# Computed elastic constant C33 and volume per atom for crystals of space group P3m1 that contain nitrogen

Here are 9 crystals of space group P3m1 that contain nitrogen. We calculated their elastic constant C33 and volume per atom with PET-OMAD-S, using UPET. The mean atomic mass isn't a calculated result. It follows straight from the formula.

```
crystal    C33 (GPa)  mean atomic mass (u)  volume per atom (Å³)
AlB2N3           763                    15                  7.38
Hf3VC2N2         639                    80                 11.36
ZrW2N3           562                    83                 12.58
TaWN             439                   126                 12.57
TiZnN2           414                    35                 10.45
ScAl2InN4        265                    34                 12.60
Ga3AsPN          192                    55                 17.83
LuInN2           155                    79                 15.78
CsAu3IN           11                   144                 31.73
```

- Which crystal has the highest elastic constant C33? That's AlB2N3, at 763 GPa. The lowest belongs to CsAu3IN, at 11 GPa.
- Now compare the volume per atom with the elastic constant C33. A larger volume per atom mostly comes with a lower elastic constant C33.
- Here's an exception. The volume per atom of ZrW2N3, 12.58 Å³, is larger than the 10.45 Å³ of TiZnN2. Even so, the elastic constant C33 of ZrW2N3 is higher: 562 GPa, where TiZnN2 has 414 GPa.